Table of volume per atom and net spin moment per atom for crystals of space group I4/mmm

For 13 crystals of space group I4/mmm, the table lists volume per atom and net spin moment per atom as calculated at the PBEsol level in the unnamed code. The mean atomic mass column comes from the formula alone, not from the calculations.

| crystal | volume per atom (Å³) | net moment per atom (μB) | mean atomic mass (u) |
|---|---|---|---|
| BaMnGe2 | 23.0 | 0.0 | 84.38 |
| BaMn2Al2 | 21.5 | 0.0 | 60.23 |
| YCo2Pb2 | 20.3 | 0.3 | 124.23 |
| Ba2CoAg2Se2O2 | 19.0 | 0.3 | 82.14 |
| HoRu2Ge2 | 17.4 | 0.7 | 102.47 |
| CePd2Si2 | 17.1 | 0.1 | 81.83 |
| In2CoF4 | 16.1 | 0.4 | 52.08 |
| DyNi2Si2 | 14.5 | 1.0 | 67.21 |
| Sr2VO4 | 12.8 | 0.1 | 41.45 |
| Zr2VN3 | 10.9 | 0.2 | 45.90 |
| AlNi7 | 10.6 | 0.3 | 54.73 |
| Fe2Si | 10.4 | 0.8 | 46.59 |
| CrN | 8.4 | 0.0 | 33.00 |

I see a general tendency for mean atomic mass and volume per atom to increase together. HoRu2Ge2 goes against this. Its mean atomic mass is higher than that of BaMn2Al2 (102.47 u against 60.23 u), yet its volume per atom is smaller (17.4 Å³ against 21.5 Å³).

The volume per atom ranges from 8.4 Å³ for CrN to 23.0 Å³ for BaMnGe2. Among the 3 entries that contain barium, the volume per atom averages 21.2 Å³. The remaining crystals average 13.8 Å³.